We calculated the Debye temperature, elastic constant C12 and minimum direct gap of 18 crystals of three elements with PBEsol, running the calculations in GPAW. The table gathers the results.

| crystal | structure | elastic Debye temperature (K) | C12 (GPa) | minimum direct gap (eV) |
|---|---|---|---|---|
| Cs2TeCl6 | Fm-3m | 140.39 | 8 | 2.773 |
| Cs2NiF6 | Fm-3m | 158.64 | 14 | 1.820 |
| CsCdP | P4/nmm | 188.60 | 11 | 0.417 |
| Na3AsS4 | I-43m | 195.44 | 14 | 1.359 |
| NaLiTe | P4/nmm | 232.72 | 7 | 2.288 |
| MgZn2Se3 | P3m1 | 256.01 | 42 | 1.457 |
| TiSi3Ge4 | P-43m | 267.84 | 62 | 0.523 |
| SrPbF4 | R-3m | 279.91 | 55 | 4.850 |
| Al2InAs3 | I-4m2 | 318.21 | 30 | 0.989 |
| Cu2CN2 | I4/mmm | 339.48 | 80 | 1.246 |
| KMgP | P4/nmm | 361.99 | 9 | 1.809 |
| Al3As2P | P3m1 | 419.04 | 50 | 2.089 |
| ZrSeO | P4/nmm | 475.76 | 138 | 0.422 |
| ZrCoP | half-Heusler | 496.82 | 115 | 2.032 |
| PbTiO3 | cubic perovskite | 497.67 | 126 | 1.558 |
| B2SbAs | P3m1 | 555.23 | 52 | 1.112 |
| ZnSiO3 | R32 | 658.01 | 218 | 3.601 |
| ZnSiN2 | R-3m | 764.79 | 135 | 2.771 |

- For elastic constant C12, the table runs from 7 GPa for NaLiTe up to 218 GPa for ZnSiO3.
- There is a tendency here, though not a strict law. A higher elastic constant C12 generally goes with a higher Debye temperature.
- Not every pair follows this rule. MgZn2Se3 has a higher elastic constant C12 than KMgP (42 GPa against 9 GPa), yet its Debye temperature is lower: 256.01 K against 361.99 K.
- The 3 crystals that contain oxygen have a mean elastic constant C12 of 161 GPa. For the others the mean is 46 GPa.